# Lattice parameter a and density of crystals of space group Pmma that contain palladium

This data set lists the lattice parameter a and density of 7 crystals of space group Pmma that contain palladium, all calculated with MACE-MPA-0 in MACE.

```
crystal,a (Å),density (g/cm³)
InPd2Sb,5.6575,8.9
PdPt3SiGe,5.5852,14.4
PdIr3SiGe,5.4997,15.0
Ni3PdSiGe,5.0027,8.4
Co3PdSiGe,4.9543,8.6
TiPd,4.5914,8.2
Ti2CoPd,4.3788,7.5
```

The density ranges from 7.5 g/cm³ for Ti2CoPd to 15.0 g/cm³ for PdIr3SiGe. Looking at the lattice parameter a and the density side by side, the two tend to rise together. Not every pair follows the trend. InPd2Sb, whose lattice parameter a is larger than that of PdIr3SiGe (5.6575 Å versus 5.4997 Å), has a density of 8.9 g/cm³, which is lower than the 15.0 g/cm³ found for PdIr3SiGe. The calculations say nothing about whether all of these crystals can be made, and a few of them exist only on paper.